Minimum direct gap and mean nearest-neighbour distance of crystals that contain lead

Below you'll find 17 crystals that contain lead with their minimum direct gap and mean nearest-neighbour distance. These are calculated values. The method was PBEsol, run in VASP.

| crystal | structure | minimum direct gap (eV) | mean nearest-neighbour distance (Å) |
|---|---|---|---|
| HgPbSe2 | P-4m2 | 0.58 | 2.768 |
| HgPb3Te4 | R3m | 0.63 | 2.969 |
| CdPb4Te5 | C2/m | 0.85 | 3.124 |
| HgPb3S4 | P3m1 | 0.92 | 2.687 |
| Cd3PbTe4 | R3m | 0.98 | 2.847 |
| TlPbI2Br | P4/mmm | 1.09 | 3.247 |
| Li2GePbSe4 | I-4 | 1.19 | 2.496 |
| Pb3O4 | P4_2/mbc | 1.25 | 2.193 |
| NaTlPb2I6 | P4/mmm | 1.26 | 3.340 |
| Sr2ZrPbO6 | P4mm | 1.33 | 2.186 |
| MgSnPbBr6 | P312 | 1.90 | 2.758 |
| SrPb2TeO6 | Fm-3m | 2.17 | 2.175 |
| SnPbO3 | R3m | 2.18 | 2.114 |
| ZrSnPb2O6 | Cm | 2.51 | 2.106 |
| TiSnPb2O6 | I4mm | 2.61 | 2.076 |
| Sc2SnPbO6 | R-3 | 3.34 | 2.091 |
| Pb3IF5 | Cmc2_1 | 3.58 | 2.487 |

The largest minimum direct gap belongs to Pb3IF5, with 3.58 eV. The smallest belongs to HgPbSe2, with 0.58 eV. Crystals with a larger mean nearest-neighbour distance mostly have a smaller minimum direct gap. It is a tendency, not a strict rule.

NaTlPb2I6 and HgPbSe2 go against this. NaTlPb2I6 has the larger mean nearest-neighbour distance, 3.340 Å against 2.768 Å. Yet its minimum direct gap is larger, 1.26 eV against 0.58 eV. The 5 crystals that contain tin have a mean minimum direct gap of 2.51 eV. The others average 1.32 eV. HgPbSe2 and MgSnPbBr6 have nearly the same mean nearest-neighbour distance, 2.768 Å and 2.758 Å. Their minimum direct gap differs clearly, 0.58 eV against 1.90 eV.